Using the unnamed code and r2SCAN+SOC, the substitution energy, density of states near the Fermi level and distance to the site's neighbours were calculated for 17 tungsten-doped crystals, as listed in the table below.

```
crystal   crystal structure                                                               defect  substitution energy (eV)  DOS within 0.4 eV of the Fermi level (states/eV per atom)  mean distance to neighbours (Å)
BaSi2             CdI2 type                                            W-doped, cell of 27 atoms                     4.502                                                       0.44                             2.69
HfB2                 P6/mmm                                            W-doped, cell of 24 atoms                     2.935                                                       0.15                             2.48
ZrB2                 P6/mmm                                            W-doped, cell of 24 atoms                     2.917                                                       0.17                             2.50
NbB2                 P6/mmm                                            W-doped, cell of 54 atoms                     2.146                                                       0.34                             2.43
VMoB4                  Pmmm                                            W-doped, cell of 24 atoms                     2.127                                                       0.44                             2.37
VB2                  P6/mmm                                            W-doped, cell of 24 atoms                     2.033                                                       0.37                             2.33
TaN                 WC type  W-doped, −2.4% biaxial strain in the (0001) plane, cell of 36 atoms                     1.887                                                       0.07                             2.18
Zr2NbC2N              P-3m1                                            W-doped, cell of 24 atoms                     1.595                                                       0.25                             2.25
Sc2C              CdI2 type                                            W-doped, cell of 27 atoms                     1.264                                                       0.79                             2.03
Sc7P3                P6_3mc                                            W-doped, cell of 40 atoms                     1.053                                                       0.79                             2.62
TaAl3                I4/mmm                                            W-doped, cell of 36 atoms                     0.903                                                       0.18                             2.80
VIr3             Cu3Au type                                            W-doped, cell of 32 atoms                     0.846                                                       0.62                             2.71
TaCo3            Cu3Au type                                            W-doped, cell of 32 atoms                     0.794                                                       0.78                             2.52
VIr                  P4/mmm                                            W-doped, cell of 32 atoms                     0.628                                                       1.00                             2.70
GaMo2C             P6_3/mmc                                            W-doped, cell of 32 atoms                     0.453                                                       0.55                             2.10
AlRu              CsCl type                                            W-doped, cell of 32 atoms                     0.278                                                       0.67                             2.59
Pd                      fcc                                            W-doped, cell of 27 atoms                    −1.282                                                       1.35                             2.71
```

Crystals with a higher density of states near the Fermi level mostly have a lower substitution energy. It does not hold for W-doped BaSi2 and W-doped TaN. Here the crystal with the higher density of states near the Fermi level, W-doped BaSi2 (0.44 states/eV per atom against 0.07 states/eV per atom), is also the one whose substitution energy is higher (4.502 eV against 1.887 eV). W-doped VMoB4 and W-doped TaAl3 are a further exception. W-doped VMoB4 has the higher density of states near the Fermi level (0.44 states/eV per atom against 0.18 states/eV per atom), yet its substitution energy is higher (2.127 eV against 0.903 eV). For the 5 crystals that contain boron, the mean density of states near the Fermi level is 0.29 states/eV per atom, while the other crystals average 0.62 states/eV per atom. Of all the crystals listed, W-doped Pd comes out with the highest density of states near the Fermi level (1.35 states/eV per atom), while W-doped TaN has the lowest (0.07 states/eV per atom).